The table below lists the electron affinity and ionisation energy of 6 films with (11-20) faces that contain antimony, calculated with PBE in VASP. The structures used were not relaxed with the present method but had been relaxed earlier with LDA.

\begin{tabular}{lrrrr}
\hline
crystal & crystal structure & film & electron affinity (eV) & ionisation energy (eV) \\
\hline
GaInSb2(11-20) & R3m & 8.9 Å & 3.86 & 4.525 \\
AlIn2Sb3(11-20) & P3m1 & 9.0 Å & 3.91 & 4.634 \\
ScNbCo2Sb2(11-20) & R3m & 8.3 Å & 4.01 & 4.110 \\
SbAs(11-20) & R3m & 6.1 Å & 4.41 & 4.609 \\
AlGaSbAs(11-20) & P3m1 & 6.2 Å & 4.60 & 5.041 \\
Al2InSb3(11-20) & P3m1 & 6.6 Å & 4.76 & 4.780 \\
\hline
\end{tabular}

The lowest ionisation energy is obtained for ScNbCo2Sb2(11-20) (4.110 eV) and the highest ionisation energy for AlGaSbAs(11-20) (5.041 eV). Electron affinity and ionisation energy follow each other loosely: the crystals with a larger electron affinity are mostly those with a higher ionisation energy.

An exception is found for ScNbCo2Sb2(11-20) and GaInSb2(11-20): ScNbCo2Sb2(11-20) has the larger electron affinity of the two (4.01 eV against 3.86 eV), yet its ionisation energy is lower (4.110 eV against 4.525 eV). The mean ionisation energy is 4.818 eV for the 3 crystals that contain aluminium and 4.415 eV for all others in the table.